### Sheets that contain antimony: electron affinity and ionisation energy

Below are the electron affinity and ionisation energy of 7 sheets that contain antimony. All values come from r2SCAN+D3(BJ) calculations run in VASP. As input, the calculations used structures previously relaxed with PBE+D3(BJ).

| crystal | form | electron affinity (eV) | ionisation energy (eV) |
|---|---|---|---|
| BiSbI6 | single layer | 3.829 | 6.4 |
| Bi2Sb4Te3Se6 | 2 layers | 4.629 | 5.4 |
| Sb4Te3S3 | single layer | 4.501 | 5.3 |
| BiSbTe3 | single layer | 4.162 | 5.3 |
| Sb2Te2S | single layer | 4.185 | 5.2 |
| BiSb3Te4Se2 | single layer | 4.234 | 5.2 |
| Sb2Te3 | 3 layers | 4.251 | 4.6 |

At 4.629 eV, the electron affinity of Bi2Sb4Te3Se6 is the largest in the set, while BiSbI6 comes lowest with 3.829 eV. Here, ionisation energy seems unrelated to electron affinity.